Crystals of space group Pnnm: formation energy, band gap and lattice parameter c

For 6 crystals of space group Pnnm, the formation energy, band gap and lattice parameter c were calculated in CP2K 2026.2 with LDA. The results are tabulated here. The mean atomic mass requires no calculation beyond the formula.

| crystal | mean atomic mass (u) | formation energy (eV/atom) | band gap (eV) | c (Å) |
|---|---|---|---|---|
| FeB4 | 19.8 | -0.2159 | 0.0 | 2.96 |
| NiSb2 | 100.7 | -0.1473 | 0.0 | 3.81 |
| InTe | 121.2 | -0.2911 | 0.0 | 4.39 |
| AlSe | 53.0 | -0.6341 | 1.4 | 3.77 |
| FeSe2 | 71.3 | -0.4416 | 0.3 | 3.53 |
| GaHO2 | 25.7 | -1.8953 | 3.5 | 2.95 |

A higher formation energy mostly goes with a smaller band gap in this table. GaHO2 sits at the bottom in formation energy with -1.8953 eV/atom. NiSb2 sits at the top with -0.1473 eV/atom.